In this example, SevenNet 0.13.0 and SevenNet-0 were used to calculate the maximum zone-centre phonon frequency without LO shift and formation energy for 8 crystals that contain hafnium, and the results are collected in the table below.

| crystal | structure | max. phonon at Γ, no LO shift (cm⁻¹) | formation energy (eV/atom) |
|---|---|---|---|
| HfGeO3 | cubic perovskite | 625 | -2.17 |
| HfRuPb2O6 | P4/mmm | 640 | -1.75 |
| HfNiMo | Imma | 274 | -0.34 |
| HfNbRu2Mo4 | P4/mmm | 196 | -0.13 |
| HfNbIn2Si2 | P-3m1 | 211 | 0.10 |
| KScHf2O6 | P4/mmm | 826 | -3.01 |
| HfTiGe2O6 | Fm-3m | 924 | -2.06 |
| Li6Hf2Se7 | C2/c | 301 | -1.27 |

A quick scan shows that the formation energy ranges from -3.01 eV/atom for KScHf2O6 up to 0.10 eV/atom for HfNbIn2Si2. Next, compare formation energy and maximum zone-centre phonon frequency without LO shift. In this table, a higher formation energy usually goes along with a lower maximum zone-centre phonon frequency without LO shift. Looking closely, HfRuPb2O6 and HfGeO3 do not fit the pattern. The formation energy is -1.75 eV/atom for HfRuPb2O6 and -2.17 eV/atom for HfGeO3, while the maximum zone-centre phonon frequency without LO shift is 640 cm⁻¹ for HfRuPb2O6 and 625 cm⁻¹ for HfGeO3, so the maximum zone-centre phonon frequency without LO shift of HfRuPb2O6 is higher. If we average separately, the 4 crystals that contain oxygen reach a mean formation energy of -2.25 eV/atom, and the rest reach -0.41 eV/atom.